**Values of energy above the bulk and layer spacing for sheets that contain chlorine**

With PET-OMAD-S+D3(BJ) in UPET, the energy above the bulk and layer spacing were calculated for 12 sheets that contain chlorine, and the table collects the results.

| crystal | form | energy above the bulk (J/m²) | layer spacing (Å) |
|---|---|---|---|
| ZrTiN2Cl2 | 2 layers | 0.5 | 8.86 |
| AlClO | 2 layers | 0.3 | 7.62 |
| MgCl2 | 2 layers | 0.3 | 5.72 |
| CdCl2 | 3 layers | 0.3 | 5.67 |
| MgCd2Cl6 | 3 layers | 0.3 | 5.68 |
| MgCdCl4 | 2 layers | 0.3 | 5.69 |
| LiGaCl4 | 2 layers | 0.3 | 5.63 |
| Mg3ICl5 | 2 layers | 0.3 | 6.09 |
| ZnCl2 | 2 layers | 0.3 | 5.24 |
| YScCl6 | 2 layers | 0.3 | 5.76 |
| AlCl3 | 3 layers | 0.3 | 5.69 |
| YCl3 | 2 layers | 0.2 | 5.80 |

The layer spacing ranges from 5.24 Å for ZnCl2 to 8.86 Å for ZrTiN2Cl2. The values of energy above the bulk and layer spacing in the table appear unrelated.